### Calculated elastic constant C44, elastic constant C33 and bulk modulus for crystals of space group I4mm

The data cover 8 crystals of space group I4mm. For each one the table gives the elastic constant C44, elastic constant C33 and bulk modulus. We calculated them with PET-MAD-S 1.6, using UPET.

```
crystal    C44 (GPa)  C33 (GPa)  bulk modulus (GPa)
AlGaInSb3       21.8       82.3                53.4
AlGaInAs3       32.5      107.4                70.5
AlGaInP3        41.7      129.1                81.4
LaAl3Pt         42.6      129.4                80.1
SrAgSi3         46.6      123.3                72.6
SrZnSi3         51.5      132.0                66.1
ZrHfCu          69.5      160.0               103.1
AlGaInN3       106.8      222.1               192.0
```

AlGaInN3 has the highest bulk modulus in the table, 192.0 GPa. AlGaInSb3 has the lowest bulk modulus, 53.4 GPa. Sorting by bulk modulus roughly sorts by elastic constant C33 too. Crystals with a higher bulk modulus mostly have a higher elastic constant C33. One exception is AlGaInP3. It has a higher bulk modulus than SrZnSi3 (81.4 GPa against 66.1 GPa), but its elastic constant C33 is lower (129.1 GPa against 132.0 GPa).